Maximum gap near the Fermi level and maximum atomic spin moment for a set of point defects in crystals that contain germanium

The table below lists the maximum gap near the Fermi level and maximum atomic spin moment of 15 point defects in crystals that contain germanium, calculated with PBE in VASP. Relaxation of the crystal structures had been carried out with PBEsol beforehand.

```
crystal    crystal structure                                      defect  max. gap near the Fermi level (eV)  max. spin moment of an atom (μB)
Mg2Ge           antifluorite                Mg vacancy, cell of 23 atoms                                0.24                              0.00
HfGe2N4                  R3m  Hf vacancy (6-fold site), cell of 27 atoms                                0.85                              0.00
Mg2SiGeN4                 Pc                  Ga-doped, cell of 32 atoms                                3.23                              0.12
Ge2SiN4                   P1                  In-doped, cell of 28 atoms                                2.60                              0.13
GePbC2                 P-4m2            H interstitial, cell of 33 atoms                                0.29                              0.23
In2Ge2O7                C2/m                  Ga-doped, cell of 33 atoms                                1.91                              0.29
Si5GeN8                   Pm                   C-doped, cell of 28 atoms                                2.79                              0.35
Ge3N4                  I-43d                   C-doped, cell of 28 atoms                                0.84                              0.36
SiGeO4                P2_1/c                  Ag-doped, cell of 36 atoms                                2.04                              0.37
SiGe5N8                   Pm                   C-doped, cell of 28 atoms                                0.96                              0.38
GeSn3O8                 Pmmm  Sn vacancy (site 1 of 3), cell of 23 atoms                                1.09                              0.48
Si3Ge3N8                  R3                Si vacancy, cell of 27 atoms                                1.92                              0.49
GeC3O8                    C2                                     12.5% N                                2.91                              0.57
HfSi4GeN8                 Pm  Si vacancy (site 2 of 4), cell of 41 atoms                                1.77                              0.77
Zr3GeO8                I-42m                   V-doped, cell of 24 atoms                                1.00                              1.02
```

For the 5 entries that contain oxygen, the mean maximum atomic spin moment comes to 0.55 μB. For the rest it is 0.28 μB. No clear relation between maximum atomic spin moment and maximum gap near the Fermi level shows up in this table.